Using the unnamed code with PBEsol+SOC, I calculated the band gap and bulk modulus of 7 crystals with the cubic perovskite structure, as listed below. The mean atomic mass was not a result of the calculations but followed from the formula.

```json
[
  {"crystal": "BaLiF3", "band gap (eV)": 6.57, "bulk modulus (GPa)": 78, "mean atomic mass (u)": 40},
  {"crystal": "TlCdF3", "band gap (eV)": 3.49, "bulk modulus (GPa)": 67, "mean atomic mass (u)": 75},
  {"crystal": "LaAlO3", "band gap (eV)": 3.38, "bulk modulus (GPa)": 208, "mean atomic mass (u)": 43},
  {"crystal": "PbTiO3", "band gap (eV)": 1.53, "bulk modulus (GPa)": 190, "mean atomic mass (u)": 61},
  {"crystal": "CsSnI3", "band gap (eV)": 0.22, "bulk modulus (GPa)": 18, "mean atomic mass (u)": 126},
  {"crystal": "CsPbI3", "band gap (eV)": 0.06, "bulk modulus (GPa)": 17, "mean atomic mass (u)": 144},
  {"crystal": "CsHgCl3", "band gap (eV)": 0.00, "bulk modulus (GPa)": 35, "mean atomic mass (u)": 88}
]
```

The band gap ranged from 0.00 eV for CsHgCl3 up to 6.57 eV for BaLiF3. Crystals with a higher mean atomic mass mostly had a smaller band gap. This did not hold for TlCdF3 compared with LaAlO3. With a higher mean atomic mass of 75 u against 43 u, TlCdF3 still had a larger band gap, 3.49 eV against 3.38 eV.